For 7 crystals of four elements, the density of states near the Fermi level, density and volume per atom were calculated with PBE+D3(BJ) using CP2K 2026.2. The results are given in the table below.

```
crystal,DOS within 0.2 eV of the Fermi level (states/eV per atom),density (g/cm³),volume per atom (Å³)
InBBiAs (R3m),0.06,6.86,24.784
GaInAsN (P3m1),0.11,5.88,19.322
InBSbN (R3m),0.13,6.21,17.480
AlIn3As2N2 (Pm),0.13,5.94,19.202
AlGaBiN (Pmm2),0.35,6.76,19.624
LiAlPbAs2 (Pmmm),0.47,5.15,25.213
Sn2BrNF4 (Pmmm),0.74,3.81,22.168
```

On the whole, the density of states near the Fermi level and the density moved in opposite directions: crystals whose density of states near the Fermi level was higher mostly had a lower density. Compared with GaInAsN, AlGaBiN had a higher density of states near the Fermi level (0.35 states/eV per atom against 0.11 states/eV per atom) but a higher density (6.76 g/cm³ against 5.88 g/cm³), contrary to the trend. These results do not indicate whether every crystal can be made. Some of the structures exist only as theoretical proposals.